The table below lists work function and density of states near the Fermi level for 7 films with (100) faces, calculated with optB88-vdW in SIESTA 5.4.2. Structural relaxation was done separately, with r2SCAN, before these runs.

```
crystal        crystal structure    film  work function (eV)  DOS within 0.2 eV of the Fermi level (states/eV per atom)
InNiPdSb(100)             Pmn2_1   3.6 Å               4.267                                                        0.7
CoIrSiGe(100)               P2_1  18.4 Å               4.548                                                        0.6
Lu2InPd2(100)             P4/mbm  11.4 Å               3.164                                                        0.6
SrPd2Ge2(100)             I4/mmm   6.6 Å               3.449                                                        0.5
RuC2(100)                   Pmmn   6.4 Å               4.732                                                        0.7
AlWMo(100)                  I4mm   4.8 Å               3.755                                                        1.0
PtSi(100)                   Pnma  11.2 Å               5.035                                                        0.3
```

Density of states near the Fermi level does not follow work function in any clear way across this table. Averaged over the 3 crystals that contain palladium, work function is 3.627 eV. Over the other crystals it is 4.518 eV.